Below you'll find estimated Vickers hardness, maximum zone-centre phonon frequency without LO shift and mean nearest-neighbour distance of 12 crystals of space group I-4, as calculated with PET-OMat-S in UPET.

\begin{tabular}{lrrr}
\hline
crystal & estimated Vickers hardness (GPa) & max. phonon at Γ, no LO shift (cm⁻¹) & mean nearest-neighbour distance (Å) \\
\hline
Si9Sn & 8.1 & 491.85 & 2.389 \\
Ge5SnN8 & 12.3 & 807.87 & 1.871 \\
AlGa4P5 & 7.5 & 419.95 & 2.382 \\
SiGe5N8 & 16.3 & 841.33 & 1.819 \\
Si9Ge & 8.9 & 498.82 & 2.372 \\
GeSn5N8 & 6.8 & 720.90 & 1.994 \\
AlGa4As5 & 5.9 & 333.71 & 2.486 \\
Si9C & 10.3 & 673.26 & 2.143 \\
AlGa4Sb5 & 4.5 & 294.49 & 2.692 \\
Ga5As4P & 6.1 & 332.25 & 2.442 \\
Si4GeC5 & 26.2 & 825.85 & 1.902 \\
Al2GaBN4 & 22.0 & 778.84 & 1.739 \\
\hline
\end{tabular}

Of all entries, Si4GeC5 shows the highest estimated Vickers hardness, 26.2 GPa, and AlGa4Sb5 the lowest, 4.5 GPa. There is a tendency for maximum zone-centre phonon frequency without LO shift and estimated Vickers hardness to rise together: where the maximum zone-centre phonon frequency without LO shift is higher, the estimated Vickers hardness is usually higher too. GeSn5N8 goes against this: its maximum zone-centre phonon frequency without LO shift is higher than that of Si9Sn (720.90 cm⁻¹ against 491.85 cm⁻¹), yet its estimated Vickers hardness is lower, 6.8 GPa against 8.1 GPa. With only one element changing down its group, AlGa4P5 7.5 GPa, AlGa4As5 5.9 GPa, AlGa4Sb5 4.5 GPa, the estimated Vickers hardness falls each time.